Reading a table of point defects in crystals that contain iridium: substitution energy and distance to the site's neighbours

The table below lists the substitution energy and distance to the site's neighbours of 14 point defects in crystals that contain iridium, all calculated with SevenNet-l3i5 in SevenNet.

<table>
<tr><th>crystal</th><th>crystal structure</th><th>defect</th><th>substitution energy (eV)</th><th>mean distance to neighbours (Å)</th></tr>
<tr><td>TiNbIr2O8</td><td>Cmmm</td><td>N-doped, cell of 24 atoms</td><td>2.7</td><td>2.0181</td></tr>
<tr><td>PtIrO4</td><td>Cmmm</td><td>N-doped, cell of 24 atoms</td><td>2.5</td><td>2.0061</td></tr>
<tr><td>PtIrSi2</td><td>Pmn2_1</td><td>As-doped, cell of 32 atoms</td><td>0.9</td><td>2.6562</td></tr>
<tr><td>AlCuIr</td><td>Pmmm</td><td>Ag-doped, cell of 24 atoms</td><td>0.3</td><td>2.8914</td></tr>
<tr><td>Al2Ir</td><td>P4/mmm</td><td>Ag-doped, cell of 24 atoms</td><td>2.4</td><td>2.6581</td></tr>
<tr><td>AlIr</td><td>CsCl type</td><td>Au-doped, cell of 32 atoms</td><td>1.7</td><td>2.6662</td></tr>
<tr><td>IrO2</td><td>P4_2/mnm</td><td>P-doped, cell of 24 atoms</td><td>2.5</td><td>2.1766</td></tr>
<tr><td>SrCaIr3O8</td><td>R3m</td><td>N-doped, cell of 26 atoms</td><td>3.0</td><td>1.8616</td></tr>
<tr><td>Co3IrSi3Ge</td><td>R3</td><td>Au-doped, cell of 32 atoms</td><td>2.6</td><td>2.7189</td></tr>
<tr><td>Ba2IrO4</td><td>I4/mmm</td><td>S-doped, cell of 35 atoms</td><td>1.8</td><td>2.3548</td></tr>
<tr><td>CrIr3</td><td>Cu3Au type</td><td>W-doped, cell of 32 atoms</td><td>0.5</td><td>2.7444</td></tr>
<tr><td>VIr3</td><td>Cu3Au type</td><td>Pt-doped, cell of 32 atoms</td><td>0.0</td><td>2.7262</td></tr>
<tr><td>TiIrO4</td><td>Pmmm</td><td>N-doped, cell of 24 atoms</td><td>3.4</td><td>1.9550</td></tr>
<tr><td>AuIrMo6</td><td>Pm-3</td><td>Li-doped, cell of 32 atoms</td><td>0.6</td><td>2.7881</td></tr>
</table>

Crystals with a larger distance to the site's neighbours tend, on the whole, to have a lower substitution energy. This does not hold for every pair. Although the distance to the site's neighbours of Au-doped Co3IrSi3Ge (2.7189 Å) is larger than that of S-doped Ba2IrO4 (2.3548 Å), the substitution energy of Au-doped Co3IrSi3Ge is higher: 2.6 eV against 1.8 eV.

We treat the defects as neutral and quote their energies for exchange of atoms with the pure elements.